# Crystals that contain antimony, with longitudinal speed of sound and volume per atom

We calculated the longitudinal speed of sound and volume per atom of 8 crystals that contain antimony with PBE, using ABINIT. The table collects the results.

```
crystal,structure,longitudinal speed of sound (km/s),volume per atom (Å³)
Ca3SbAs,Pmm2,3.831,36.51
GaSb,zinc blende,3.948,30.08
AlGaSbAs,P3m1,4.665,26.78
AlGaSbP,P3m1,5.135,25.08
ScPtSb,half-Heusler,4.474,21.73
NaLi5Sb2,P3m1,4.263,21.49
ScNiSb,half-Heusler,5.431,19.10
NbFeSb,half-Heusler,5.649,17.61
```

The longitudinal speed of sound ranges from 3.831 km/s for Ca3SbAs up to 5.649 km/s for NbFeSb. Crystals with a larger volume per atom mostly have a lower longitudinal speed of sound. NaLi5Sb2 and AlGaSbAs are one counterexample. The volume per atom of AlGaSbAs (26.78 Å³) is larger than that of NaLi5Sb2 (21.49 Å³), but the longitudinal speed of sound of AlGaSbAs (4.665 km/s) is higher than that of NaLi5Sb2 (4.263 km/s).